Table of calculated work function and density of states near the Fermi level for films with (11-20) faces

Calculations with optB88-vdW, carried out in SIESTA, provided the work function and density of states near the Fermi level of the 7 films with (11-20) faces given in the table. All calculations were performed on structures previously relaxed with PBE.

| crystal | crystal structure | film | work function (eV) | DOS within 0.2 eV of the Fermi level (states/eV per atom) |
|---|---|---|---|---|
| GaIr2Pb(11-20) | P-6m2 | 5.9 Å | 4.9 | 1.077 |
| Ni3Ir(11-20) | R-3m | 6.5 Å | 4.5 | 1.863 |
| Sb(11-20) | R-3m | 4.4 Å | 4.4 | 0.298 |
| YGa2(11-20) | P6/mmm | 12.7 Å | 4.2 | 0.621 |
| Bi(11-20) | R-3m | 13.7 Å | 4.1 | 0.258 |
| BaCaGa4P4(11-20) | P-3m1 | 5.9 Å | 3.8 | 0.401 |
| Hf(11-20) | hcp | 4.8 Å | 2.9 | 1.187 |

The density of states near the Fermi level ranges from 0.258 states/eV per atom for Bi(11-20) to 1.863 states/eV per atom for Ni3Ir(11-20). A systematic dependence of the density of states near the Fermi level on the work function cannot be identified from these data.